Worked example with films that contain tellurium: band gap and electron affinity

The table below lists the band gap and electron affinity of 12 films that contain tellurium, all calculated with PBE in CP2K. One detail to keep in mind is that the crystal structures were relaxed with PBEsol before these calculations were made.

| crystal | crystal structure | film | band gap (eV) | electron affinity (eV) |
|---|---|---|---|---|
| Pb3TeSeS(11-20) | P3m1 | 4.3 Å | 1.54 | 3.25 |
| HgCdTe2(11-20) | P3m1 | 4.6 Å | 2.04 | 3.26 |
| Pb6TeSe2S3(100) | C2/m | 12.8 Å | 0.91 | 3.51 |
| Pb5TeS4(110) | I4/m | 20.1 Å | 0.57 | 3.64 |
| ZnGa2TeS3(101) | – | 9 Å, Te at the surface | 1.54 | 3.81 |
| Pb4TeSe2S(110) | P4mm | 15.4 Å | 0.38 | 3.96 |
| Zn5Te4Se(100) | I-4 | 18.9 Å | 1.18 | 4.00 |
| Pb3Te2Se(10-10) | P-3m1 | 7.7 Å | 0.57 | 4.00 |
| Sn2Pb3Te4Se(100) | I4mm | 8.9 Å | 0.45 | 4.06 |
| LiScTe4(001) | P2_1/c | 7.0 Å | 0.59 | 4.19 |
| MnCdTeSe(11-20) | R3m | 6.5 Å | 0.32 | 4.26 |
| Sn4Pb2Te3Se3(110) | P2/m | 11.3 Å | 0.23 | 4.29 |

One trend stands out: when the band gap is larger, the electron affinity is in most cases smaller. Not every pair follows it. Compare LiScTe4(001) and Pb4TeSe2S(110): the band gap of LiScTe4(001) is 0.59 eV, that of Pb4TeSe2S(110) is 0.38 eV, but for the electron affinity we find 4.19 eV for LiScTe4(001) and 3.96 eV for Pb4TeSe2S(110), so the electron affinity of LiScTe4(001) is larger.

Here is another way to group the data. Taking only the 5 crystals that contain sulfur, the mean electron affinity is 3.63 eV. All the others give 4.01 eV. A quick scan shows that the electron affinity ranges from 3.25 eV for Pb3TeSeS(11-20) up to 4.29 eV for Sn4Pb2Te3Se3(110).